Table: elastic constant C13 and elastic constant C11 of crystals that contain boron

Calculations with PET-OMat-S in UPET gave the elastic constant C13 and elastic constant C11 listed here. The table holds 10 crystals that contain boron. These calculations do not show whether all of these crystals can be made. Some exist only on paper.

| crystal | C13 (GPa) | C11 (GPa) |
|---|---|---|
| B4As2PN (R3m) | 50.8 | 75.8 |
| Ga6BSb4As3 (R3m) | 26.1 | 99.9 |
| CeBC (I4mm) | 6.8 | 129.1 |
| Ga3B2P5 (R3m) | 49.5 | 179.5 |
| In4B4As3PN4 (P3m1) | 39.8 | 211.1 |
| AlBSbN (R3m) | 39.4 | 217.0 |
| Al2InB2N5 (R3m) | 99.9 | 219.7 |
| Ti12Si4BC (P-62m) | 99.8 | 274.6 |
| Fe5GeB2 (I4/mcm) | 121.1 | 309.4 |
| B3PN2 (I-4m2) | 155.1 | 509.2 |

Compare elastic constant C11 and elastic constant C13. In most cases, the crystal with the higher elastic constant C11 also has the higher elastic constant C13. Compare AlBSbN with B4As2PN. AlBSbN has the higher elastic constant C11: 217.0 GPa against 75.8 GPa. Its elastic constant C13 is lower, though: 39.4 GPa against 50.8 GPa. The elastic constant C11 of AlBSbN is 217.0 GPa. For Al2InB2N5, it is 219.7 GPa, nearly the same. But the elastic constant C13 values are 39.4 GPa and 99.9 GPa. The highest elastic constant C13 in the table belongs to B3PN2. The lowest belongs to CeBC. For the 3 crystals that contain arsenic, the mean elastic constant C13 comes to 38.9 GPa. For all other crystals, it comes to 81.7 GPa.